# Debye temperature and maximum zone-centre phonon frequency without LO shift of crystals that contain zinc, calculated values

I calculated the Debye temperature and maximum zone-centre phonon frequency without LO shift of 9 crystals that contain zinc with Stillinger-Weber in LAMMPS. The results are in the table. These results say nothing about whether every crystal here can be made, and some exist only on paper.

| crystal | elastic Debye temperature (K) | max. phonon at Γ, no LO shift (cm⁻¹) |
|---|---|---|
| Zn3Cd3Te5S (P3m1) | 212 | 343.8 |
| Zn5HgTe4Se2 (P3m1) | 220 | 307.5 |
| Zn6Te4SeS (P3) | 266 | 410.3 |
| ZnCd5Se4S2 (P3m1) | 279 | 370.6 |
| Zn5TeSeS3 (Imm2) | 293 | 445.7 |
| Zn2Cd2TeSe3 (Cm) | 252 | 307.4 |
| Zn4Te3Se (Pm) | 240 | 305.6 |
| Zn5CdSe3S3 (Cm) | 321 | 443.3 |
| ZnHgS2 (P6_3mc) | 255 | 449.5 |

Of the crystals in the table, Zn5CdSe3S3 has the highest Debye temperature, 321 K, and Zn3Cd3Te5S the lowest Debye temperature, 212 K. On the whole, the Debye temperature is higher where the maximum zone-centre phonon frequency without LO shift is higher. Compare Zn3Cd3Te5S with Zn2Cd2TeSe3: maximum zone-centre phonon frequency without LO shift 343.8 cm⁻¹ against 307.4 cm⁻¹, Debye temperature 212 K against 252 K. The maximum zone-centre phonon frequency without LO shift of Zn3Cd3Te5S is higher, and still its Debye temperature is lower. ZnHgS2 is another exception. Its maximum zone-centre phonon frequency without LO shift is higher than that of ZnCd5Se4S2 (449.5 cm⁻¹ against 370.6 cm⁻¹), yet its Debye temperature is lower (255 K against 279 K). Split the table by whether the crystals contain tellurium: the 6 that do average 247 K in Debye temperature, the others 285 K.